# Longitudinal speed of sound, minimum optical phonon frequency and Poisson's ratio for crystals of space group C2

Calculated values (SevenNet-l3i5, SevenNet) of the longitudinal speed of sound, minimum optical phonon frequency and Poisson's ratio are tabulated for 6 crystals of space group C2.

```json
[
  {"crystal": "YAlSi2O7", "longitudinal speed of sound (km/s)": 8.0, "min. optical phonon at Γ (cm⁻¹)": 102.7, "Poisson's ratio": 0.303},
  {"crystal": "Sn4Se7S", "longitudinal speed of sound (km/s)": 2.1, "min. optical phonon at Γ (cm⁻¹)": 23.0, "Poisson's ratio": 0.307},
  {"crystal": "ScAlSi2O7", "longitudinal speed of sound (km/s)": 8.8, "min. optical phonon at Γ (cm⁻¹)": 105.6, "Poisson's ratio": 0.309},
  {"crystal": "LiAl4Cu3O8", "longitudinal speed of sound (km/s)": 6.0, "min. optical phonon at Γ (cm⁻¹)": 59.5, "Poisson's ratio": 0.323},
  {"crystal": "TaNb5Al4Mo6", "longitudinal speed of sound (km/s)": 5.8, "min. optical phonon at Γ (cm⁻¹)": 74.0, "Poisson's ratio": 0.324},
  {"crystal": "YScTa2O8", "longitudinal speed of sound (km/s)": 5.6, "min. optical phonon at Γ (cm⁻¹)": 99.6, "Poisson's ratio": 0.326}
]
```

As a rule, the longitudinal speed of sound rises with the minimum optical phonon frequency in this table. YScTa2O8 and LiAl4Cu3O8 run against this. YScTa2O8 has the higher minimum optical phonon frequency (99.6 cm⁻¹ against 59.5 cm⁻¹), but its longitudinal speed of sound, 5.6 km/s, is lower than the 6.0 km/s of LiAl4Cu3O8.